# Mean nearest-neighbour distance and band gap for a set of crystals of space group R3

The mean nearest-neighbour distance and band gap of 7 crystals of space group R3 were calculated with r2SCAN+rVV10 in VASP, and the results are collected in the following table. Of the quantities in the table, the mean atomic mass alone is fixed by the formula and is not a calculated result.

```
crystal      mean nearest-neighbour distance (Å)  mean atomic mass (u)  band gap (eV)
Mg2ZrSiO6                                   1.87                    26          5.302
SnPb3O6                                     2.13                    84          2.153
Ni2P2Se3S3                                  2.18                    51          1.301
Ni2As2Se3S3                                 2.33                    60          0.000
Ni2Bi2Se3S3                                 2.42                    87          0.000
Ni2Sb2Se3S3                                 2.43                    69          0.000
Sn3TeSe5                                    2.74                    98          0.569
```

- A larger band gap is, for most entries, accompanied by a smaller mean nearest-neighbour distance.
- Compared with Ni2As2Se3S3, Sn3TeSe5 combines a larger band gap (0.569 eV versus 0.000 eV) with a larger mean nearest-neighbour distance (2.74 Å versus 2.33 Å), contrary to the tendency stated above.
- For the crystals that contain sulfur, 4 in number, the band gap averages 0.325 eV. The others average 2.675 eV.